Crystals that contain rhodium compared by elastic constant C13 and maximum zone-centre phonon frequency without LO shift

For each of 19 crystals that contain rhodium the table gives elastic constant C13 and maximum zone-centre phonon frequency without LO shift from PET-OMat-S calculations run in UPET 0.3.1.

\begin{tabular}{lrrr}
\hline
crystal & structure & C13 (GPa) & max. phonon at Γ, no LO shift (cm⁻¹) \\
\hline
Al4CuRh & I422 & 66.19 & 339.16 \\
Co2RhRu & P4/mmm & 139.63 & 211.91 \\
Rh6SiGe & P4/mmm & 194.65 & 250.63 \\
Al4Ni3Rh & P4/mmm & 139.95 & 386.43 \\
SrRhAs & P6\_3/mmc & 33.90 & 244.34 \\
Al3NiCuRh & P4mm & 124.65 & 353.96 \\
Al5RhW2 & P4/mmm & 98.06 & 357.26 \\
CuAg2Rh & P4/mmm & 113.90 & 199.63 \\
Co2NiRh & P3m1 & 108.42 & 286.41 \\
NbAlRhW & P4mm & 157.02 & 320.19 \\
Mn2PdRh & P4/mmm & 93.87 & 254.57 \\
TaAl2Rh & P4/mmm & 121.81 & 344.09 \\
Al5RhWMo & P4/mmm & 94.76 & 352.70 \\
Co4NiRh & P3m1 & 83.03 & 264.55 \\
Cs4CuRhC4 & P-3m1 & 6.02 & 1747.81 \\
Cu3Rh & R-3m & 100.53 & 251.38 \\
Al6Pt3Rh & P3m1 & 100.85 & 349.45 \\
LaInRh2Bi & I4mm & 69.57 & 209.62 \\
Ti3Al3RhRu5 & P4mm & 119.85 & 363.01 \\
\hline
\end{tabular}

The elastic constant C13 ranges from 6.02 GPa for Cs4CuRhC4 to 194.65 GPa for Rh6SiGe. Here the maximum zone-centre phonon frequency without LO shift gives no clear indication of the elastic constant C13.